We calculated the volume per atom, elastic constant C12, net spin moment per atom and formation energy of 6 crystals of space group P4/mmm with r2SCAN, using the unnamed plane-wave code, and collect the results in the table below.

```json
[
  {"crystal": "FeNiPd2", "volume per atom (Å³)": 13.3, "C12 (GPa)": 146, "net moment per atom (μB)": 1.21, "formation energy (eV/atom)": -0.1175},
  {"crystal": "Mn4Co3Pd", "volume per atom (Å³)": 12.4, "C12 (GPa)": 129, "net moment per atom (μB)": 2.16, "formation energy (eV/atom)": -0.2250},
  {"crystal": "VAu3", "volume per atom (Å³)": 16.8, "C12 (GPa)": 111, "net moment per atom (μB)": 0.00, "formation energy (eV/atom)": -0.1369},
  {"crystal": "VAg3", "volume per atom (Å³)": 16.8, "C12 (GPa)": 96, "net moment per atom (μB)": 0.00, "formation energy (eV/atom)": 0.1528},
  {"crystal": "TiAlCu2", "volume per atom (Å³)": 13.7, "C12 (GPa)": 68, "net moment per atom (μB)": 0.24, "formation energy (eV/atom)": -0.2370},
  {"crystal": "Sc2GaCo", "volume per atom (Å³)": 17.3, "C12 (GPa)": 60, "net moment per atom (μB)": 0.20, "formation energy (eV/atom)": -0.5516}
]
```

With an elastic constant C12 of 146 GPa, FeNiPd2 stands at the upper end of the range, while Sc2GaCo, at 60 GPa, marks the lower end. A higher elastic constant C12 is, for most of the crystals, accompanied by a smaller volume per atom. Comparing VAu3 and TiAlCu2 shows a deviation from this behaviour, since VAu3 combines a higher elastic constant C12 (111 GPa against 68 GPa) with a volume per atom that is larger (16.8 Å³ against 13.7 Å³).